## Calculated density of states near the Fermi level and change in volume per atom of point defects in crystals that contain nitrogen

The following table gives calculated values of density of states near the Fermi level and change in volume per atom for 13 point defects in crystals that contain nitrogen. The calculations were carried out in VASP at the r2SCAN level.

```
crystal   crystal structure                      defect  DOS within 0.4 eV of the Fermi level (states/eV per atom)  change in volume (%)
Zr4Ti4N5              P-4m2                       10% C                                                       0.56                   0.7
Ti2N               I4_1/amd                       25% V                                                       0.53                  -3.8
TaNbN                    Cm                     11.1% S                                                       0.47                   3.5
WN                  WC type                       25% F                                                       0.42                   7.4
Hf6CN3                   Pm                    16.7% Zr                                                       0.39                   0.9
MoN                  P6_3mc  Fe-doped, cell of 32 atoms                                                       0.38                  -0.4
HfTi5N6                P2/m                      20% Pb                                                       0.35                  13.1
W4MoN5                P-6m2  Bi-doped, cell of 40 atoms                                                       0.34                  13.8
Zr3N2                  R-3c                    16.7% Pb                                                       0.34                   6.5
HfTi2CN2               Immm                      10% Bi                                                       0.31                   4.5
ZrN               rock salt                     6.25% C                                                       0.31                   0.5
TiMoN2                P-6m2                      25% Nb                                                       0.23                   1.4
ScN               rock salt  Sb-doped, cell of 32 atoms                                                       0.17                   0.0
```

Of all the crystals listed, Zr4Ti4N5 with 10% C shows the highest density of states near the Fermi level (0.56 states/eV per atom) and Sb-doped ScN the lowest (0.17 states/eV per atom). The values of density of states near the Fermi level give no useful indication of the change in volume per atom within this set of crystals.